## Table of density and mean nearest-neighbour distance for crystals that contain titanium

The density and mean nearest-neighbour distance of 8 crystals that contain titanium are given below. These values come from calculations with HSE06 in VASP. Note on the mass column: it comes from the formula alone, not from the calculations.

| crystal | mean atomic mass (u) | density (g/cm³) | mean nearest-neighbour distance (Å) |
|---|---|---|---|
| BaTiSe3 (P4mm) | 84.4 | 5.43 | 2.6464 |
| TiPdGe (half-Heusler) | 75.6 | 7.33 | 2.5559 |
| TiPtSi (Pnma) | 90.3 | 10.28 | 2.4591 |
| Ba2ZrTiO6 (Cmcm) | 51.0 | 6.21 | 2.1723 |
| BaTiO3 (R3m) | 46.6 | 6.00 | 2.0429 |
| CaTiO3 (I4/mcm) | 27.2 | 4.05 | 2.0392 |
| TiSnO3 (P4mm) | 42.9 | 5.32 | 1.9405 |
| Mg2TiGeO6 (C2/m) | 26.5 | 4.70 | 1.9372 |

The mean atomic mass and the mean nearest-neighbour distance go roughly hand in hand here. A higher mean atomic mass generally comes with a larger mean nearest-neighbour distance. An example against the trend is TiPtSi compared with BaTiSe3. With 90.3 u against 84.4 u, TiPtSi has the higher mean atomic mass. Its mean nearest-neighbour distance, however, is smaller: 2.4591 Å against 2.6464 Å.